The following table gives calculated values for 8 crystals of three elements: the minimum direct gaps, obtained with HSE06@PBE in GPAW. The structures used here come from an earlier relaxation with LDA. The mean atomic mass is not a result of the calculations. It follows directly from the chemical formula.

| crystal | mean atomic mass (u) | minimum direct gap (eV) |
|---|---|---|
| Ba4ICl7 (Pm) | 77.0 | 5.2 |
| MgZn5O6 (P3m1) | 37.3 | 2.9 |
| IrAsS (Pmn2_1) | 99.7 | 2.3 |
| Ga3AsP2 (I-4m2) | 57.7 | 2.2 |
| Cs5SeCl3 (P-62m) | 94.4 | 1.9 |
| WMoO6 (Imma) | 47.0 | 1.8 |
| Li7TaSe6 (R3) | 50.2 | 1.7 |
| NaAu3S2 (Fd-3m) | 113.0 | 0.9 |

Of the crystals in the table, Ba4ICl7 has the largest minimum direct gap (5.2 eV) and NaAu3S2 has the smallest minimum direct gap (0.9 eV). Sorting the crystals by mean atomic mass leaves the minimum direct gap without any clear order, so the two appear unrelated in this set.